**Computed values of density and mean nearest-neighbour distance for crystals of space group Pmm2**

Listed here are 7 crystals of space group Pmm2 together with their density and mean nearest-neighbour distance, each value having been calculated at the rev-vdW-DF2 level in Quantum ESPRESSO 7.5.

<table>
<tr><th>crystal</th><th>density (g/cm³)</th><th>mean nearest-neighbour distance (Å)</th></tr>
<tr><td>Pt3MoTe2Se6</td><td>8.9</td><td>2.5766</td></tr>
<tr><td>Ta3MoTe2Se6</td><td>8.2</td><td>2.6132</td></tr>
<tr><td>TaSn2BiO6</td><td>7.2</td><td>2.0659</td></tr>
<tr><td>WMo3Te8</td><td>8.1</td><td>2.7392</td></tr>
<tr><td>AlB3As2N2</td><td>3.6</td><td>1.6348</td></tr>
<tr><td>InB3As2N2</td><td>4.6</td><td>1.6709</td></tr>
<tr><td>GaB3As2N2</td><td>4.2</td><td>1.6388</td></tr>
</table>

Among the crystals in the table, Pt3MoTe2Se6 has the highest density, at 8.9 g/cm³, while AlB3As2N2 has the lowest, at 3.6 g/cm³. A larger mean nearest-neighbour distance is usually accompanied by a higher density in this table. An exception is WMo3Te8 compared with Pt3MoTe2Se6. Its mean nearest-neighbour distance is larger: 2.7392 Å versus 2.5766 Å. Its density is lower: 8.1 g/cm³ versus 8.9 g/cm³.